# Computed maximum atomic spin moment and maximum gap near the Fermi level of point defects in crystals that contain zirconium

The data cover 8 point defects in crystals that contain zirconium. For each one the table gives the maximum atomic spin moment and maximum gap near the Fermi level. We calculated them with HSEsol, using the unnamed code. Before these calculations, all structures had been relaxed with PBEsol.

\begin{tabular}{lrrrr}
\hline
crystal & crystal structure & defect & max. spin moment of an atom (μB) & max. gap near the Fermi level (eV) \\
\hline
Zr2AuIrSn2 & R3m & Fe-doped, cell of 24 atoms & 2.070 & 0.5 \\
ZrTiPb2O6 & Pmm2 & Ti-on-Pb antisite, cell of 30 atoms & 0.754 & 1.6 \\
Sr2ZrHfO6 & I4/m & N-doped, cell of 40 atoms & 0.638 & 3.9 \\
ZrTiO4 & Pmc2\_1 & N-doped, cell of 24 atoms & 0.595 & 2.3 \\
ZrHfTiGeO8 & I-4 & Nb-doped, cell of 48 atoms & 0.552 & 2.9 \\
Zr3HfO8 & I-42m & Nb-doped, cell of 24 atoms & 0.475 & 3.3 \\
ZrHf2TiO8 & P-42m & Ta-doped, cell of 48 atoms & 0.360 & 4.0 \\
SrSc2ZrO6 & Pmc2\_1 & Sc interstitial, cell of 41 atoms & 0.279 & 4.2 \\
\hline
\end{tabular}

In most cases, the maximum gap near the Fermi level is smaller where the maximum atomic spin moment is larger. This is a tendency, not a rule. One exception is N-doped Sr2ZrHfO6. It has a larger maximum atomic spin moment than Nb-doped ZrHfTiGeO8 (0.638 μB against 0.552 μB), but its maximum gap near the Fermi level is larger (3.9 eV against 2.9 eV). Fe-doped Zr2AuIrSn2 has the largest maximum atomic spin moment in the table, 2.070 μB. The Sc interstitial in SrSc2ZrO6 has the smallest maximum atomic spin moment, 0.279 μB.